Using the unnamed code with PBEsol, the distance to the site's neighbours, maximum gap near the Fermi level and change in volume per atom were calculated for 12 point defects in crystals that contain gallium, and the table below presents them side by side.

| crystal | crystal structure | defect | mean distance to neighbours (Å) | max. gap near the Fermi level (eV) | change in volume (%) |
|---|---|---|---|---|---|
| AlGa2InAs4 | P-4m2 | Cd-doped, cell of 32 atoms | 2.594 | 0.30 | −0.3 |
| Al2Ga2As3P | P-4m2 | Se-doped, cell of 32 atoms | 2.543 | 0.99 | 1.0 |
| AgGaS2 | I-42d | 25% In | 2.462 | 0.74 | 3.3 |
| Al5GaAs6 | Pmm2 | Ge-doped, cell of 48 atoms | 2.434 | 1.08 | 0.2 |
| GaAs | wurtzite | Cu-doped, cell of 36 atoms | 2.345 | 0.33 | −0.9 |
| Ga2InN3 | Cm | Cd-doped, cell of 24 atoms | 2.183 | 0.55 | 0.0 |
| ScGaO3 | R3c | 12.5% Sn | 2.183 | 3.02 | 1.4 |
| ZnAlGaO4 | Imma | Au-doped, cell of 28 atoms | 2.121 | 1.28 | 3.0 |
| LaGaO3 | R-3c | Sn-doped, cell of 40 atoms | 2.104 | 3.19 | 3.4 |
| GaAl3N4 | Pm | Mg-doped, cell of 32 atoms | 2.044 | 3.34 | 1.4 |
| AlGa3O6 | R3 | 4.76% Ge | 1.956 | 3.11 | 0.8 |
| Ca2Ga2O5 | Ima2 | Al-doped, cell of 36 atoms | 1.935 | 2.58 | −1.1 |

- The distance to the site's neighbours ranges from 1.935 Å for Al-doped Ca2Ga2O5 up to 2.594 Å for Cd-doped AlGa2InAs4, so these two crystals mark the smallest and the largest distance to the site's neighbours in the table.
- Crystals with a larger maximum gap near the Fermi level tend to have a smaller distance to the site's neighbours, although this is a tendency rather than a strict rule.
- Compare Se-doped Al2Ga2As3P with Cu-doped GaAs: Se-doped Al2Ga2As3P has the larger maximum gap near the Fermi level, 0.99 eV against 0.33 eV, while its distance to the site's neighbours of 2.543 Å is larger than the 2.345 Å of Cu-doped GaAs.
- A further exception is Sn-doped LaGaO3: its maximum gap near the Fermi level of 3.19 eV is larger than the 2.58 eV of Al-doped Ca2Ga2O5, yet its distance to the site's neighbours, 2.104 Å, is larger than that of Al-doped Ca2Ga2O5, 1.935 Å.
- The 4 crystals that contain arsenic have a mean distance to the site's neighbours of 2.479 Å, compared with 2.123 Å for the remaining ones.